Elastic constant C33 and volume per atom for crystals that contain silicon

The table below lists the elastic constant C33 and volume per atom of 15 crystals that contain silicon. All values were calculated with PBEsol in the unnamed plane-wave code.

```
crystal    structure  C33 (GPa)  volume per atom (Å³)
ThCo2Si2      I4/mmm      236.3                15.238
TiTaSi2        P-6m2      352.1                15.118
W2Si3Ge         P4mm      503.2                13.742
SiGe3Sn2        P3m1      122.0                26.043
Al3Co4Si          R3      339.0                11.409
AlAgSiS4         I-4       62.7                21.362
Zn4SiSnO8        I-4      147.4                12.308
Si3N4           P31c      440.9                10.522
ThCu2Si2      P4/nmm      192.9                16.209
TaSi2         P6_222      488.5                14.300
TaSi3C4         P3m1      492.2                11.287
SiGe       NiAs type      143.4                17.574
Ru4Si3Sn          R3      342.0                13.971
SiPbC2          P3m1      346.4                14.001
TiSiC2           R3m      372.2                11.585
```

Of all the crystals in the table, W2Si3Ge has the highest elastic constant C33, 503.2 GPa, and AlAgSiS4 has the lowest, 62.7 GPa. Crystals with a higher elastic constant C33 mostly have a smaller volume per atom. TaSi2 and Al3Co4Si go against this. With 488.5 GPa, TaSi2 has the higher elastic constant C33 (for Al3Co4Si it is 339.0 GPa), but the volume per atom of TaSi2, 14.300 Å³, is larger than that of Al3Co4Si, 11.409 Å³.